Calculated maximum gap near the Fermi level and maximum atomic spin moment for 7 copper-doped crystals follow. Method: PBE, program: VASP 6.6.1.

\begin{tabular}{lrrrr}
\hline
crystal & crystal structure & defect & max. gap near the Fermi level (eV) & max. spin moment of an atom (μB) \\
\hline
CdSe & zinc blende & Cu-doped, cell of 32 atoms & 0.31 & 0.244 \\
KNiF3 & cubic perovskite & Cu-doped, cell of 30 atoms & 0.48 & 1.560 \\
MgZnH4O4 & – & Cu-doped, sheet, cell of 40 atoms & 0.99 & 0.633 \\
MgZnO2 & P3m1 & Cu-doped, cell of 36 atoms & 1.01 & 0.585 \\
Mg2ZnO3 & C2/c & Cu-doped, cell of 36 atoms & 1.35 & 0.570 \\
Mg3Zn2O5 & C2/m & Cu-doped, cell of 30 atoms & 1.39 & 0.587 \\
MgCdS2 & P3m1 & Cu-doped, cell of 36 atoms & 1.59 & 0.357 \\
\hline
\end{tabular}

In this set, maximum atomic spin moment does not follow maximum gap near the Fermi level in any clear way. Maximum atomic spin moment is largest for Cu-doped KNiF3, at 1.560 μB, and smallest for Cu-doped CdSe, at 0.244 μB.